For 12 gallium-doped crystals that contain selenium, the change in volume per atom and distance to the site's neighbours were calculated with SevenNet-0 using SevenNet 0.13.0, and the results are collected in the following table.

```
crystal      crystal structure                      defect  change in volume (%)  mean distance to neighbours (Å)
GeSn2Te2Se                P3m1  Ga-doped, cell of 24 atoms                 -0.70                            3.195
Mg3PbTe2Se2                R3m  Ga-doped, cell of 32 atoms                  0.05                            2.889
CdPb2SeS2                 P3m1  Ga-doped, cell of 24 atoms                  0.25                            2.744
ZnCdTeSe                   R3m  Ga-doped, cell of 28 atoms                 -1.21                            2.565
ZnInAsSe                   R3m  Ga-doped, cell of 28 atoms                  0.51                            2.555
Sn4SeS7                    R3m  Ga-doped, cell of 24 atoms                 -2.01                            2.514
Mg2Mn3AlSe8               R-3m  Ga-doped, cell of 28 atoms                 -0.14                            2.506
MgZnSe2                    R3m  Ga-doped, cell of 28 atoms                  0.34                            2.503
InCuSe2                  I-42d  Ga-doped, cell of 32 atoms                 -1.50                            2.491
InCuSiSe4                  I-4  Ga-doped, cell of 35 atoms                 -0.22                            2.444
Zn5SeS4                    R3m  Ga-doped, cell of 30 atoms                  0.48                            2.396
Zn3Hg2Se3S2                R3m  Ga-doped, cell of 30 atoms                 -1.11                            2.381
```

At 3.195 Å, the distance to the site's neighbours of Ga-doped GeSn2Te2Se is largest among these crystals, and at 2.381 Å, that of Ga-doped Zn3Hg2Se3S2 is smallest. No clear relation between the change in volume per atom and the distance to the site's neighbours is apparent in this table. Separating the table into the 3 crystals that contain tellurium and the rest gives mean values of the distance to the site's neighbours of 2.883 Å and 2.504 Å respectively.